The 21 films that contain aluminium in the table were treated with LDA in CP2K, and their band gap and ionisation energy are given as calculated. The crystal structures had been relaxed beforehand with PBE.

```
crystal              crystal structure    film  band gap (eV)  ionisation energy (eV)
AlInCu2O4(11-20)                 P-3m1   7.8 Å          0.213                    4.98
Al2Ga3As5(100)                    Imm2   6.1 Å          0.330                    5.23
Al4GaAsP4(010)                      Cm   5.9 Å          0.356                    5.61
Al2Ga3P5(100)                    I-4m2   5.8 Å          0.429                    5.67
Sc2AlN3(010)                      Immm   8.9 Å          0.559                    4.23
CaAl2Si2(11-20)                  P-3m1   4.2 Å          0.717                    4.53
Al2AsP(100)                      P-4m2  13.9 Å          0.864                    5.53
GaAlAs2(100)                        C2  14.2 Å          0.868                    5.17
ScAl2GaN4(110)                    P4mm  10.7 Å          0.909                    4.45
Sc3Al2N5(010)                     Immm   4.4 Å          0.990                    4.17
AlGa2P3(010)                      Imm2  17.5 Å          1.020                    5.61
AlGaInN3(11-20)                   P3m1   6.6 Å          1.052                    5.76
AlGa2As3(11-20)                   P3m1   8.1 Å          1.076                    5.17
AlGaPN(11-20)                     P3m1   5.2 Å          1.190                    5.54
Al2Ga3Sb3As2(11-20)                R3m   4.3 Å          1.276                    5.22
YAlN2(11-20)                       R3m   3.4 Å          1.329                    3.55
Al2CS(11-20)                       R3m   3.5 Å          1.949                    4.94
AlN(11-20)                    P6_3/mmc   5.0 Å          2.057                    5.32
GaAlN2(11-20)                     P3m1   6.3 Å          2.149                    6.14
ScAlN2(11-20)                     P3m1   6.7 Å          2.258                    4.65
Al2O3(001)                        C2/m  22.0 Å          2.678                    6.87
```

The band gap and the ionisation energy show no clear relation in this table.